### Calculated formation energy and volume per atom for crystals that contain hafnium

We look at 18 crystals that contain hafnium in this table. The formation energy and volume per atom were calculated with PBEsol, using VASP.

| crystal | formation energy (eV/atom) | volume per atom (Å³) |
|---|---|---|
| HfNb2CN2 (P3m1) | -1.2390 | 10.984 |
| ZrHf3NbC3N2 (Imm2) | -1.3445 | 11.737 |
| HfNb3N4 (Pmm2) | -1.4951 | 10.634 |
| NaHfCu3Se4 (P-43m) | -0.6429 | 22.924 |
| Hf2Ta3C5 (Cm) | -0.2231 | 11.923 |
| HfSi (Cmmm) | -0.5410 | 16.936 |
| Hf2Si3GeN8 (Cm) | -0.9648 | 10.364 |
| HfTi2VO8 (Cm) | -3.0665 | 12.339 |
| SrHfNb2O8 (Cm) | -3.0325 | 13.291 |
| HfTi7N4 (Imm2) | -1.4595 | 12.437 |
| Hf2GeSnO8 (Pmmn) | -2.6410 | 11.608 |
| Zr3Hf2Ti3Si8 (Pmm2) | -0.5833 | 16.366 |
| HfRu2N3 (P-3m1) | -0.3527 | 9.965 |
| HfSn3O8 (P2) | -2.2235 | 11.995 |
| Hf4Ta2NbC7 (C2/m) | -0.9114 | 11.616 |
| Hf4Al6AgAu (C2/m) | -0.4737 | 17.058 |
| ZrHfCo4Si3Ge (Amm2) | -0.7808 | 13.308 |
| KSrHfBiO6 (P4_2/mmc) | -2.3285 | 14.082 |

Of all crystals here, NaHfCu3Se4 has the largest volume per atom: 22.924 Å³. HfRu2N3 has the smallest volume per atom: 9.965 Å³. The formation energy and the volume per atom do not follow each other in any clear way in this set. Among the crystals that contain nitrogen, 6 in all, the mean volume per atom is 11.020 Å³. Among the others it is 14.454 Å³.